The table lists the maximum gap near the Fermi level and maximum atomic spin moment of 6 point defects in crystals that contain oxygen. I calculated all values with HSE06 in VASP. Before these calculations, I relaxed the crystal structures with PBEsol.

| crystal | crystal structure | defect | max. gap near the Fermi level (eV) | max. spin moment of an atom (μB) |
|---|---|---|---|---|
| LaYO3 | P3m1 | 25% Ca | 5.1 | 0.274 |
| HfTi3O8 | Cmmm | Ti vacancy (site 2 of 2), cell of 23 atoms | 2.1 | 0.507 |
| Mn3O4 | I4_1/amd | Sn-doped, cell of 28 atoms | 0.4 | 4.426 |
| W3MoO12 | P4 | 8.33% N | 0.6 | 0.551 |
| SiO2 | C2 | 12.5% Sb | 3.3 | 0.382 |
| MgZnO2 | Pmn2_1 | 25% N, +1% biaxial strain in the (001) plane | 1.8 | 0.583 |

The maximum gap near the Fermi level is largest for LaYO3 with 25% Ca (5.1 eV) and smallest for Sn-doped Mn3O4 (0.4 eV). Where the maximum gap near the Fermi level is larger, the maximum atomic spin moment is mostly smaller. The tendency does not hold for MgZnO2 with 25% N and W3MoO12 with 8.33% N. With 1.8 eV against 0.6 eV, MgZnO2 with 25% N has the larger maximum gap near the Fermi level, but its maximum atomic spin moment, 0.583 μB, is larger than that of W3MoO12 with 8.33% N, 0.551 μB.